The formation energy and band gap of crystals that contain oxygen

The values in the table were not taken from experiment but calculated with PBEsol in CP2K: they gave the formation energy and band gap of 16 crystals that contain oxygen. Only the mean atomic mass was independent of the calculations, being fixed by the formula of each crystal.

```
crystal	mean atomic mass (u)	formation energy (eV/atom)	band gap (eV)
ZrSiO4 (Cmmm)	31	-2.96	1.379
YAlO3 (P6_3/mmc)	33	-3.30	3.608
LiNbO2 (P6_3/mmc)	33	-2.49	1.688
Ni5CuO8 (F-43m)	35	-0.87	0.000
Mg2ZrSnO6 (Fm-3m)	35	-2.02	0.734
K3TaO8 (I-42m)	36	-1.55	3.020
KNbO3 (P4mm)	36	-2.59	1.453
ReW2TeO12 (Pmmm)	55	-1.72	0.000
Sr3ZrIrO7 (I4mm)	55	-2.56	0.000
ScIn2BiO6 (P-3m1)	58	-1.84	1.083
KLaHf2O6 (P4/mmm)	63	-3.42	3.377
Lu3GaO6 (R3)	69	-3.13	3.717
ZrNbPb2O6 (Fm-3m)	69	-2.30	0.000
Cd3SeO2 (P-3m1)	75	-0.74	0.000
InAuO2 (P6_3/mmc)	86	-0.97	0.000
YAuSeO (R3m)	95	-1.49	0.000
```

Taking only the 3 crystals that contain potassium, we obtained a mean band gap of 2.617 eV, compared with 0.939 eV for all others. On the whole, the band gap was smaller where the formation energy was higher. This did not hold for K3TaO8 and Sr3ZrIrO7. Although the formation energy was higher for K3TaO8 (-1.55 eV/atom) than for Sr3ZrIrO7 (-2.56 eV/atom), the band gap of K3TaO8 (3.020 eV) was larger than that of Sr3ZrIrO7 (0.000 eV).